Calculated basal-plane Drude plasma energy and basal-plane product of resistivity and mean free path of crystals of space group P4/nmm

Calculated with r2SCAN in the unnamed plane-wave code, the basal-plane Drude plasma energy and basal-plane product of resistivity and mean free path of 20 crystals of space group P4/nmm are collected in the table below. No calculation is behind the mean atomic mass. It is fixed by the formula.

| crystal | basal-plane Drude plasma energy (eV) | basal-plane product of resistivity and mean free path (×10⁻¹⁶ Ω m²) | mean atomic mass (u) |
|---|---|---|---|
| ZrTiGe | 4.04 | 12.46 | 70.57 |
| TiTaN | 4.09 | 14.07 | 80.94 |
| TiGeSb | 4.68 | 12.78 | 80.75 |
| TiCuMo | 4.93 | 10.25 | 69.12 |
| VSiGe | 4.97 | 11.28 | 50.55 |
| CaGaN | 4.98 | 18.57 | 41.27 |
| TaAu | 5.23 | 7.36 | 188.96 |
| NaCdSi | 5.32 | 13.62 | 54.49 |
| TaRuN | 5.98 | 8.23 | 98.68 |
| AuPt | 6.39 | 7.46 | 196.03 |
| NbWC | 6.50 | 8.80 | 96.25 |
| LiAg | 6.70 | 11.05 | 57.41 |
| NbAlC | 6.78 | 7.77 | 43.97 |
| GaAu | 6.87 | 11.87 | 133.35 |
| NbSiC | 6.98 | 8.56 | 44.33 |
| CaGaO | 7.60 | 10.62 | 41.93 |
| TaW | 7.61 | 6.98 | 182.39 |
| MgAu | 8.04 | 9.11 | 110.64 |
| PtRu | 8.37 | 4.57 | 148.07 |
| AlCu2 | 9.98 | 5.76 | 51.36 |

Basal-plane Drude plasma energy ranges from 4.04 eV for ZrTiGe up to 9.98 eV for AlCu2. By and large, basal-plane Drude plasma energy decreases as basal-plane product of resistivity and mean free path increases across these crystals.

Compare CaGaO with TaAu. The basal-plane product of resistivity and mean free path of CaGaO is larger (10.62 ×10⁻¹⁶ Ω m² against 7.36 ×10⁻¹⁶ Ω m²), yet its basal-plane Drude plasma energy (7.60 eV) is higher than that of TaAu (5.23 eV). Mean basal-plane Drude plasma energy: 4.43 eV for the 4 crystals that contain titanium, 6.77 eV for all others.